# Crystals that contain calcium: elastic constant C33, elastic constant C11 and transverse speed of sound

The values in the table are computed ones: the elastic constant C33, elastic constant C11 and transverse speed of sound of 14 crystals that contain calcium, from MACE-MPA-0 runs in MACE.

| crystal | structure | C33 (GPa) | C11 (GPa) | transverse speed of sound (km/s) |
|---|---|---|---|---|
| BaCaNb2O6 | P4mm | 291.4 | 237.15 | 3.4 |
| Ca2TaAlO6 | P4/mmm | 286.0 | 369.15 | 4.3 |
| Ca2TiPbO6 | P4/mmm | 265.4 | 243.29 | 3.6 |
| Ba2CaSn3O9 | P4/mmm | 260.2 | 257.79 | 3.6 |
| Ca4ZnO5 | I4/mmm | 211.8 | 204.59 | 4.4 |
| CaAl2PbO6 | P4/mmm | 203.9 | 204.82 | 3.2 |
| CaBi2O6 | P4_2/mnm | 191.5 | 121.38 | 2.5 |
| Ca2CuAsO4 | P4/mmm | 129.0 | 230.67 | 3.1 |
| CaTiTeO2 | P4/mmm | 105.5 | 211.53 | 2.5 |
| CaZn2AsP | P3m1 | 96.3 | 117.01 | 2.7 |
| BaCaC2O6 | R-3m | 62.2 | 122.32 | 2.5 |
| CaPbC2O6 | R-3 | 58.9 | 131.38 | 2.3 |
| CaCu2SnSe4 | I-42m | 49.1 | 60.26 | 1.4 |
| CaMg9Fe2 | P6/mmm | 43.7 | 72.97 | 2.9 |

The transverse speed of sound and the elastic constant C33 broadly move together here. Where the transverse speed of sound is higher, the elastic constant C33 is mostly higher too. Compare Ca4ZnO5 with BaCaNb2O6. Although Ca4ZnO5 has a higher transverse speed of sound (4.4 km/s versus 3.4 km/s), its elastic constant C33 is lower (211.8 GPa versus 291.4 GPa). Of the crystals in the table, 11 contain oxygen. Their mean transverse speed of sound is 3.2 km/s, while the others have a mean of 2.3 km/s. The transverse speed of sound spans the range from 1.4 km/s for CaCu2SnSe4 to 4.4 km/s for Ca4ZnO5.